Calculated values of Debye temperature and bulk modulus are given for 13 elemental crystals. All calculations were carried out in GPAW 26.7.0 at the PBE level.

| crystal | elastic Debye temperature (K) | bulk modulus (GPa) |
|---|---|---|
| Si (R-3) | 620.17 | 80.08 |
| Mo (bcc) | 453.03 | 256.93 |
| Pb (diamond) | 100.93 | 25.85 |
| Si (I4_1/amd) | 562.66 | 108.19 |
| Ge (Pm-3m) | 244.59 | 69.73 |
| Te (Pmma) | 122.53 | 32.17 |
| Ag (hcp) | 213.70 | 91.15 |
| Ge (Ia-3) | 307.54 | 58.17 |
| Ge (I4_1/amd) | 295.14 | 69.06 |
| Ba (bcc) | 104.82 | 8.90 |
| Te (Pm-3m) | 142.41 | 51.00 |
| Ge (P6_3/mmc) | 330.88 | 60.28 |
| Au (hcp) | 148.55 | 137.28 |

The lowest bulk modulus was calculated for Ba, 8.90 GPa, whereas Mo reaches the highest bulk modulus in the set, 256.93 GPa. The bulk moduli roughly follow the Debye temperatures, with the higher bulk moduli found mostly among the crystals of higher Debye temperature. This does not hold for Ge (P6_3/mmc) compared with Au. With a higher Debye temperature, 330.88 K versus 148.55 K, Ge (P6_3/mmc) nonetheless has a lower bulk modulus, 60.28 GPa versus 137.28 GPa.